**Comparison of point defects in crystals that contain silicon by calculated change in volume per atom and density of states near the Fermi level**

Listed below are the change in volume per atom and density of states near the Fermi level of 9 point defects in crystals that contain silicon, as calculated with PBE in VASP.

| crystal | crystal structure | defect | change in volume (%) | DOS within 0.4 eV of the Fermi level (states/eV per atom) |
|---|---|---|---|---|
| Ti7NbSi8 | Pmmm | Zr-doped, cell of 32 atoms | 1.7 | 0.63 |
| Ti3TaSi4 | Pmmm | 6.25% As | 1.3 | 0.60 |
| MoSiC2 | P3m1 | 25% Ga | 2.7 | 0.45 |
| Co3NiSi8 | Pm-3m | Ru-doped, cell of 48 atoms | 1.0 | 0.33 |
| Ni3PdSi4 | Pm | 8.33% Pt | 1.6 | 0.31 |
| PdPt3Si2 | C222 | Au-doped, cell of 24 atoms | 1.0 | 0.31 |
| NaAlSi | Cmme | Cu-doped, −1% biaxial strain in the (110) plane, cell of 24 atoms | -0.2 | 0.22 |
| Si3C | P3m1 | O-doped, cell of 36 atoms | -0.2 | 0.19 |
| Si3GeC6 | Cm | 16.7% Ga | 0.9 | 0.12 |

Crystals with a larger change in volume per atom tend to have a higher density of states near the Fermi level as well. One deviation is seen for Ni3PdSi4 with 8.33% Pt compared with Ru-doped Co3NiSi8: the change in volume per atom is larger for Ni3PdSi4 with 8.33% Pt (1.6 %) than for Ru-doped Co3NiSi8 (1.0 %), whereas the density of states near the Fermi level of Ni3PdSi4 with 8.33% Pt (0.31 states/eV per atom) is lower than that of Ru-doped Co3NiSi8 (0.33 states/eV per atom).